## Crystals of the Cu3Au type: lattice parameter a and density

Below are calculated lattice parameter a and density for 20 crystals of the Cu3Au type. Method: PBE, program: CP2K 2026.2. Mean atomic mass is listed for reference. It follows from the formula.

```
crystal	a (Å)	density (g/cm³)	mean atomic mass (u)
LuTl3	4.78	12.0	197
TaIr3	3.91	21.0	189
Ta3Hg	4.20	16.7	186
Ta3Rh	4.10	15.5	161
NbW3	4.07	15.8	161
AlPt3	3.92	16.9	153
Pd3Ir	3.92	14.1	128
LuPd3	4.09	12.0	124
TaRh3	3.90	13.8	122
In3Rh	4.37	8.9	112
Cd3Pd	4.27	9.5	111
GaPd3	3.93	10.6	97
Rh3Ge	3.86	11.0	95
TaCo3	3.63	12.4	89
Ga3Rh	3.96	8.3	78
InFe3	3.82	8.4	71
Fe3Pd	3.74	8.7	68
Cu3Ge	3.75	8.3	66
Ni3Si	3.51	7.8	51
AlNi3	3.57	7.4	51
```

As a rule, though with exceptions, the lattice parameter a is larger where the mean atomic mass is higher. TaIr3 and Cd3Pd go against this. TaIr3 has the higher mean atomic mass of the two (189 u against 111 u), yet its lattice parameter a is smaller: 3.91 Å against 4.27 Å.

Going down the group in TaCo3 3.63 Å, TaRh3 3.90 Å, TaIr3 3.91 Å, the lattice parameter a rises at each step. The largest lattice parameter a belongs to LuTl3 (4.78 Å), the smallest to Ni3Si (3.51 Å).